In what follows, 12 films with (001) faces that contain germanium are compared by their surface energy and density of states near the Fermi level, all calculated with PBEsol in GPAW 26.7.0.

```json
[
  {"crystal": "GeC(001)", "crystal structure": "rock salt", "film": "6.5 Å", "surface energy (J/m²)": 1.0, "DOS within 0.2 eV of the Fermi level (states/eV per atom)": 0.443},
  {"crystal": "CoNiSiGe(001)", "crystal structure": "P2_1/m", "film": "11.7 Å", "surface energy (J/m²)": 2.0, "DOS within 0.2 eV of the Fermi level (states/eV per atom)": 0.486},
  {"crystal": "TaGe2(001)", "crystal structure": "Fddd", "film": "6.7 Å", "surface energy (J/m²)": 1.9, "DOS within 0.2 eV of the Fermi level (states/eV per atom)": 0.949},
  {"crystal": "TiGe2(001)", "crystal structure": "Fddd", "film": "6.6 Å", "surface energy (J/m²)": 1.8, "DOS within 0.2 eV of the Fermi level (states/eV per atom)": 1.038},
  {"crystal": "ZrAgGe(001)", "crystal structure": "I4/mmm", "film": "14.3 Å", "surface energy (J/m²)": 1.7, "DOS within 0.2 eV of the Fermi level (states/eV per atom)": 0.478},
  {"crystal": "ZrGe(001)", "crystal structure": "rock salt", "film": "5.4 Å", "surface energy (J/m²)": 1.1, "DOS within 0.2 eV of the Fermi level (states/eV per atom)": 0.423},
  {"crystal": "Pt2Ge3(001)", "crystal structure": "Pnma", "film": "9.3 Å", "surface energy (J/m²)": 1.4, "DOS within 0.2 eV of the Fermi level (states/eV per atom)": 0.340},
  {"crystal": "Ta3Si4Ge2(001)", "crystal structure": "C222", "film": "6.6 Å", "surface energy (J/m²)": 2.6, "DOS within 0.2 eV of the Fermi level (states/eV per atom)": 0.797},
  {"crystal": "NiRuSiGe(001)", "crystal structure": "P2_1", "film": "9.3 Å", "surface energy (J/m²)": 2.2, "DOS within 0.2 eV of the Fermi level (states/eV per atom)": 0.600},
  {"crystal": "TiRuGe(001)", "crystal structure": "P4/nmm", "film": "12.1 Å", "surface energy (J/m²)": 1.0, "DOS within 0.2 eV of the Fermi level (states/eV per atom)": 0.474},
  {"crystal": "Ni2SiGe(001)", "crystal structure": "P2_1", "film": "4.6 Å", "surface energy (J/m²)": 0.9, "DOS within 0.2 eV of the Fermi level (states/eV per atom)": 0.422},
  {"crystal": "MoGe(001)", "crystal structure": "P2_13", "film": "9.9 Å", "surface energy (J/m²)": 2.0, "DOS within 0.2 eV of the Fermi level (states/eV per atom)": 0.704}
]
```

Crystals with a higher density of states near the Fermi level mostly have a higher surface energy as well. An exception appears with TiGe2(001) and NiRuSiGe(001). Although TiGe2(001) has the higher density of states near the Fermi level (1.038 states/eV per atom against 0.600 states/eV per atom), its surface energy of 1.8 J/m² is lower than the 2.2 J/m² of NiRuSiGe(001).